The table below lists the band gap, mean nearest-neighbour distance and lattice parameter c of 7 crystals of space group I-42m that contain oxygen, all calculated with r2SCAN-L in VASP 6.6.1.

| crystal | band gap (eV) | mean nearest-neighbour distance (Å) | c (Å) |
|---|---|---|---|
| Li3NbO4 | 5.4 | 1.8998 | 8.889 |
| SrLaZr2O6 | 0.0 | 2.2038 | 8.438 |
| Li3BiO4 | 1.5 | 1.9634 | 8.975 |
| SrLaTi2O6 | 0.0 | 2.0975 | 7.922 |
| Li3VO4 | 4.0 | 1.8116 | 8.688 |
| SrLaNb2O6 | 0.0 | 2.1584 | 8.197 |
| Li3PO4 | 6.4 | 1.6992 | 8.214 |

Looking down the mean nearest-neighbour distance column, the largest value belongs to SrLaZr2O6 (2.2038 Å) and the smallest to Li3PO4 (1.6992 Å). On the whole, crystals with a larger mean nearest-neighbour distance have a smaller band gap, though not every pair follows this. Li3NbO4 goes against this: its mean nearest-neighbour distance is larger than that of Li3VO4 (1.8998 Å against 1.8116 Å), yet its band gap is larger (5.4 eV against 4.0 eV). Calculations of this kind do not tell us whether all of these crystals can actually be made. Some of them exist only on paper.